## Lattice parameter a and density of states near the Fermi level for a set of crystals of space group P4mm that contain nitrogen

The table below lists the lattice parameter a and density of states near the Fermi level of 6 crystals of space group P4mm that contain nitrogen, as calculated with r2SCAN in GPAW 26.7.0.

```
crystal     a (Å)  DOS within 0.2 eV of the Fermi level (states/eV per atom)
Ba2VSbN4   4.1075                                                       0.26
Ba2VBiN4   4.0794                                                       0.16
Ba2VAsN4   4.0580                                                       0.18
Ba2VPN4    3.9838                                                       0.19
Hf2TiMoN4  3.1314                                                       0.48
Hf2WMoN4   3.0800                                                       0.54
```

Within this set, the largest lattice parameter a belongs to Ba2VSbN4 (4.1075 Å), while the smallest lattice parameter a is found for Hf2WMoN4 (3.0800 Å). In general, the density of states near the Fermi level decreases as the lattice parameter a increases, although the correspondence is not strict. One departure concerns Ba2VSbN4 and Ba2VAsN4. With a lattice parameter a of 4.1075 Å, Ba2VSbN4 exceeds Ba2VAsN4 (4.0580 Å), while its density of states near the Fermi level, at 0.26 states/eV per atom, is higher than that of Ba2VAsN4, at 0.18 states/eV per atom.